We calculated the surface energy, ionisation energy, band gap and electron affinity of 13 films that contain oxygen using PBEsol as implemented in Quantum ESPRESSO. The table below collects the values.

| crystal | crystal structure | film | surface energy (J/m²) | ionisation energy (eV) | band gap (eV) | electron affinity (eV) |
|---|---|---|---|---|---|---|
| Y2Si3N4O3(100) | P-42_1m | 11.4 Å | 2.58 | 4.63 | 1.645 | 2.988 |
| SiGeN2O(001) | P2_1 | 14.4 Å | 1.58 | 6.54 | 2.770 | 3.768 |
| Y2O3(001) | P-42_1c | 11.7 Å | 1.31 | 4.07 | 2.416 | 1.657 |
| GeSnO4(001) | P2_1/c | 4.9 Å | 1.30 | 7.39 | 1.091 | 6.302 |
| ZrHfO4(001) | P2/c | 7.9 Å | 1.29 | 5.98 | 3.479 | 2.505 |
| PbO2(100) | Pbcn | 7.6 Å | 1.16 | 7.78 | 0.493 | 7.282 |
| BaCaZr2O6(100) | Imm2 | 5.8 Å | 0.99 | 4.97 | 3.473 | 1.502 |
| ScIn2Cu3O6(010) | C2/m | 9.8 Å | 0.95 | 4.43 | 0.687 | 3.746 |
| ZrGeO4(010) | Cmmm | 6.7 Å | 0.90 | 7.55 | 1.874 | 5.673 |
| YVO4(100) | I4_1/amd | 10.7 Å | 0.57 | 7.32 | 2.773 | 4.544 |
| MnSeO3(100) | Pnma | 6.0 Å | 0.44 | 5.16 | 0.846 | 4.319 |
| ZnHgO2(11-20) | P3m1 | 8.3 Å | 0.37 | 6.21 | 0.989 | 5.219 |
| GaAgO2(11-20) | P3m1 | 4.7 Å | 0.31 | 6.17 | 1.135 | 5.040 |

The electron affinity and the ionisation energy tended to go up together in this table. Not every pair followed this tendency. ScIn2Cu3O6(010) had the larger electron affinity (3.746 eV against 2.505 eV for ZrHfO4(001)), yet its ionisation energy was lower: 4.43 eV against 5.98 eV. The ionisation energy ranged from 4.07 eV for Y2O3(001) to 7.78 eV for PbO2(100).